Calculated band gaps for crystals of space group P2

The band gaps in the following table were computed in VASP 6.6.1 with PBEsol, for 9 crystals of space group P2. The structures used here come from an earlier relaxation with PBE, not with the method used for these values. The mean atomic mass needs no calculation of this kind, since it follows from the formula of each crystal.

\begin{tabular}{lrr}
\hline
crystal & mean atomic mass (u) & band gap (eV) \\
\hline
ZrSiGeO6 & 31.99 & 4.378 \\
WSiGeO6 & 42.28 & 3.059 \\
SiGeSnO6 & 35.05 & 2.704 \\
ZrTi2GeO8 & 32.30 & 2.621 \\
Y2Sc2AlIn3N8 & 46.95 & 1.060 \\
NbAl4Mo & 49.46 & 0.000 \\
TaNbMoSi6 & 59.81 & 0.000 \\
HfTi3Si6Ge2 & 52.99 & 0.000 \\
SiGeSnAs4 & 74.16 & 0.000 \\
\hline
\end{tabular}

On average, the band gap is 3.191 eV for the 4 crystals that contain oxygen and 0.212 eV for the remaining ones. As a rule, a larger band gap goes with a lower mean atomic mass in this table, with some exceptions. This does not hold for WSiGeO6 and ZrTi2GeO8. Although WSiGeO6 has a larger band gap, 3.059 eV against 2.621 eV, its mean atomic mass of 42.28 u is higher than the 32.30 u of ZrTi2GeO8. Whether every one of these crystals can be made is not something these calculations can tell us, and a few exist only on paper.